For each of 15 crystals of space group P4/mmm that contain copper, the maximum atomic spin moment, formation energy, degree of spin polarisation near the Fermi level and mean nearest-neighbour distance given in the table were obtained from PBE calculations carried out with VASP.

| crystal | max. spin moment of an atom (μB) | formation energy (eV/atom) | degree of spin polarisation (%) | mean nearest-neighbour distance (Å) |
|---|---|---|---|---|
| TaCo2Cu | 0.17 | -0.09 | 20.0 | 2.544 |
| ScMn2CuS4 | 1.34 | -0.53 | 31.7 | 2.348 |
| MnZn2Cu | 2.83 | -0.02 | 33.4 | 2.626 |
| AlNi6Cu | 0.39 | -0.19 | 46.2 | 2.512 |
| CoCu5 | 1.65 | 0.06 | 47.9 | 2.529 |
| Fe6NiCu | 2.60 | 0.08 | 47.9 | 2.474 |
| CuHg2Ru | 1.08 | 0.46 | 49.6 | 2.812 |
| Fe2Ni5Cu3 | 2.86 | 0.05 | 57.0 | 2.452 |
| AlCoCu2 | 1.31 | 0.00 | 57.1 | 2.513 |
| Mn2ZnCu | 3.37 | 0.14 | 58.6 | 2.593 |
| Co3NiCu4 | 1.71 | 0.14 | 63.0 | 2.474 |
| Co4CuPd | 1.90 | 0.73 | 78.4 | 2.365 |
| K2FeCuH6 | 1.80 | 0.04 | 79.2 | 1.873 |
| Co2Cu2N | 1.71 | 0.37 | 80.3 | 2.042 |
| Co2Cu | 1.77 | 0.76 | 80.5 | 2.381 |

A positive relation between formation energy and degree of spin polarisation near the Fermi level is apparent. Crystals whose formation energy is higher generally have a higher degree of spin polarisation near the Fermi level, though not in every case. One departure from the trend concerns CuHg2Ru and K2FeCuH6. With 0.46 eV/atom against 0.04 eV/atom, CuHg2Ru has the higher formation energy, but its degree of spin polarisation near the Fermi level (49.6 %) is lower than that of K2FeCuH6 (79.2 %). Of the crystals in the table, 3 contain manganese. Their degree of spin polarisation near the Fermi level averages 41.2 %, against 58.9 % for the others. The highest degree of spin polarisation near the Fermi level in the table belongs to Co2Cu, with 80.5 %. At the other end of the range lies TaCo2Cu, with 20.0 %.